Crystals of three elements: Fermi velocity and density of states near the Fermi level

The table below lists the Fermi velocity and density of states near the Fermi level of 7 crystals of three elements. I calculated all values with r2SCAN in VASP. The crystal structures come from an earlier relaxation with PBE.

```
crystal  structure  mean Fermi velocity (×10⁵ m/s)  DOS within 0.2 eV of the Fermi level (states/eV per atom)
Al2PtRh     P4/mmm                           6.293                                                       0.39
MgSiAs2       R-3m                           6.448                                                       0.38
Cd2AsI        R-3m                           5.468                                                       0.21
TiMoH           Cm                           3.663                                                       0.70
AlCuAg        Imm2                          11.584                                                       0.21
BaPbP        P-6m2                           6.347                                                       0.35
FeNiAu2     P4/mmm                           4.443                                                       0.60
```

A higher Fermi velocity tends to come with a lower density of states near the Fermi level here, although the pattern is not strict. Compare MgSiAs2 with Cd2AsI: with Fermi velocity values of 6.448 ×10⁵ m/s and 5.468 ×10⁵ m/s, the Fermi velocity of MgSiAs2 is higher. Its density of states near the Fermi level, however, is higher, at 0.38 states/eV per atom against 0.21 states/eV per atom.